### Calculated maximum gap near the Fermi level, change in volume per atom and distance to the site's neighbours of point defects in crystals that contain arsenic

The table lists the maximum gap near the Fermi level, change in volume per atom and distance to the site's neighbours of 10 point defects in crystals that contain arsenic, calculated with PBE in GPAW 26.7.0.

| crystal | crystal structure | defect | max. gap near the Fermi level (eV) | change in volume (%) | mean distance to neighbours (Å) |
|---|---|---|---|---|---|
| Al3AsP2 | Cm | 25% S | 1.350 | −0.739 | 2.44 |
| GaAl3As4 | P-4m2 | Zn-doped, cell of 32 atoms | 1.252 | −0.186 | 2.48 |
| Al5As4P | Imm2 | Ge-doped, cell of 30 atoms | 1.090 | 0.390 | 2.47 |
| Al5GaAs6 | Cm | Si-doped, cell of 36 atoms | 0.991 | 0.038 | 2.44 |
| Al3SbAs2 | I-4m2 | Sn-doped, cell of 30 atoms | 0.846 | 0.170 | 2.64 |
| B2SbAs | P-4m2 | Sn-doped, cell of 32 atoms | 0.812 | 1.543 | 2.28 |
| Li4Zn4As3P | P-43m | Si-doped, cell of 24 atoms | 0.641 | −0.616 | 2.52 |
| Al4In3As3P4 | R3m | Se-doped, cell of 42 atoms | 0.573 | 0.605 | 2.59 |
| CaZn2As2 | P-3m1 | Mg-doped, cell of 30 atoms | 0.411 | 0.888 | 2.62 |
| FeAs2 | Pnnm | 6.25% P | 0.250 | −1.047 | 2.34 |

In the table, the largest maximum gap near the Fermi level belongs to Al3AsP2 with 25% S (1.350 eV) and the smallest maximum gap near the Fermi level to FeAs2 with 6.25% P (0.250 eV). In this table, the maximum gap near the Fermi level and the change in volume per atom show no clear connection. The 6 crystals that contain aluminium have a mean maximum gap near the Fermi level of 1.017 eV, the others one of 0.528 eV.